### Results for films with (110) faces: minimum direct gap and electron affinity

This step of the workflow collects the minimum direct gap and electron affinity of 15 films with (110) faces, each calculated with HSE06 using VASP. The calculations start from structures that were relaxed earlier with PBE.

<table>
<tr><th>crystal</th><th>crystal structure</th><th>film</th><th>minimum direct gap (eV)</th><th>electron affinity (eV)</th></tr>
<tr><td>YPb2BiP2S2(110)</td><td>–</td><td>12 Å, Bi at the surface</td><td>0.455</td><td>3.587</td></tr>
<tr><td>Sn4PbTe5(110)</td><td>I4/mmm</td><td>9.7 Å</td><td>0.780</td><td>3.718</td></tr>
<tr><td>LiCdAs(110)</td><td>half-Heusler</td><td>6.7 Å</td><td>1.192</td><td>3.515</td></tr>
<tr><td>HgTe(110)</td><td>zinc blende</td><td>7.0 Å</td><td>1.326</td><td>4.080</td></tr>
<tr><td>YSc2InN4(110)</td><td>–</td><td>10 Å, In at the surface</td><td>1.371</td><td>3.502</td></tr>
<tr><td>GaCuSe2(110)</td><td>I-42d</td><td>6.0 Å</td><td>1.940</td><td>4.427</td></tr>
<tr><td>CdTe(110)</td><td>zinc blende</td><td>9.3 Å</td><td>2.122</td><td>3.702</td></tr>
<tr><td>Zn3TeSe2(110)</td><td>–</td><td>12 Å, Te at the surface</td><td>2.269</td><td>3.401</td></tr>
<tr><td>Al2AsP(110)</td><td>–</td><td>8 Å, As at the surface</td><td>2.361</td><td>4.063</td></tr>
<tr><td>SiC(110)</td><td>zinc blende</td><td>12.4 Å, H-capped</td><td>2.761</td><td>2.947</td></tr>
<tr><td>BaS(110)</td><td>rock salt</td><td>9.1 Å</td><td>3.089</td><td>1.427</td></tr>
<tr><td>Al3PN2(110)</td><td>Cmc2_1</td><td>15.1 Å</td><td>3.601</td><td>2.920</td></tr>
<tr><td>BeSiN2(110)</td><td>I-42d</td><td>10.1 Å</td><td>3.946</td><td>3.296</td></tr>
<tr><td>MgZnO2(110)</td><td>P4/mmm</td><td>6.4 Å</td><td>3.997</td><td>2.886</td></tr>
<tr><td>K6BrCl5(110)</td><td>P2/m</td><td>7.9 Å</td><td>4.524</td><td>1.737</td></tr>
</table>

As a general tendency, the electron affinity and the minimum direct gap move in opposite directions: crystals whose electron affinity is larger usually have a smaller minimum direct gap. This does not hold for GaCuSe2(110) and YPb2BiP2S2(110). Although GaCuSe2(110) has the larger electron affinity of the two (4.427 eV against 3.587 eV), its minimum direct gap is larger, at 1.940 eV against 0.455 eV. The largest minimum direct gap in the table belongs to K6BrCl5(110) (4.524 eV), and the smallest to YPb2BiP2S2(110) (0.455 eV).